Bulk modulus, elastic constant C33 and formation energy of crystals of three elements

The table below lists bulk modulus, elastic constant C33 and formation energy for 9 crystals of three elements, all calculated with MACE-MPA-0 in MACE 0.3.16.

```
crystal,structure,bulk modulus (GPa),C33 (GPa),formation energy (eV/atom)
YScP2,P4/mmm,95.1,221,-1.5205
ScAlN2,P4/mmm,224.5,360,-1.4285
Zn2CdO3,P6_3mc,110.7,188,-1.3924
VMoB2,I4_1md,290.8,476,-0.6813
NbCo2Rh,P4/mmm,247.3,316,-0.2577
CrAl2B6,R-3m,278.0,458,-0.1372
Ag4TeSe5,I4/m,49.1,106,-0.0541
CoCuRu,I4mm,184.2,249,0.2155
GeSnC3,R3m,158.8,334,0.9813
```

The formation energy ranges from -1.5205 eV/atom for YScP2 to 0.9813 eV/atom for GeSnC3. Sorting the table by formation energy does not bring the elastic constants C33 into any clear order.